Here are 14 point defects in crystals that contain nitrogen. For each one we give the change in volume per atom, distance to the site's neighbours and substitution energy, calculated with PET-OMAD-S in UPET.

```
crystal       crystal structure                      defect  change in volume (%)  mean distance to neighbours (Å)  substitution energy (eV)
TaNbN                      P3m1  Se-doped, cell of 27 atoms                 4.354                            2.451                      4.58
GaN                 zinc blende  As-doped, cell of 54 atoms                 2.994                            2.241                      3.37
Nb4Al2CN                  P-3m1  Bi-doped, cell of 32 atoms                 2.735                            2.635                      4.84
Zr2Hf2CN3                   R3m  Bi-doped, cell of 32 atoms                 2.376                            2.446                      7.15
Al4B3As6N                    Cm  Si-doped, cell of 42 atoms                 2.311                            2.388                     −0.14
Sc4Al2GaInN8               P2/m  Ge-doped, cell of 32 atoms                 1.499                            2.133                      2.79
ZrTi2N3                  I4/mmm  Nb-doped, cell of 30 atoms                 0.718                            2.215                      1.31
TaNbN2                    P-6m2  Zr-doped, cell of 36 atoms                 0.648                            2.262                     −0.70
TaN                     WC type  Hf-doped, cell of 36 atoms                 0.478                            2.248                     −0.59
Zr2TaNbN4                  Pmm2  Ti-doped, cell of 32 atoms                −0.580                            2.178                     −0.94
HfTiN2                     P3m1  Mo-doped, cell of 48 atoms                −0.595                            2.231                      3.06
HfN                   rock salt  Re-doped, cell of 32 atoms                −1.008                            2.225                      5.35
Hf2InN                 P6_3/mmc   W-doped, cell of 32 atoms                −1.057                            2.218                      2.57
Ba3N                   P6_3/mcm  Hf-doped, cell of 24 atoms                −4.431                            1.958                     −0.33
```

Bi-doped Nb4Al2CN has the largest distance to the site's neighbours in the table, at 2.635 Å. Hf-doped Ba3N has the smallest distance to the site's neighbours, at 1.958 Å. Compare the change in volume per atom with the distance to the site's neighbours. On the whole, a larger change in volume per atom comes with a larger distance to the site's neighbours. Take Ge-doped Sc4Al2GaInN8 and Mo-doped HfTiN2. The change in volume per atom of Ge-doped Sc4Al2GaInN8 is larger, 1.499 % against −0.595 %. But its distance to the site's neighbours is smaller, 2.133 Å against 2.231 Å. The 4 crystals that contain niobium have a mean distance to the site's neighbours of 2.381 Å. For the others the mean is 2.230 Å.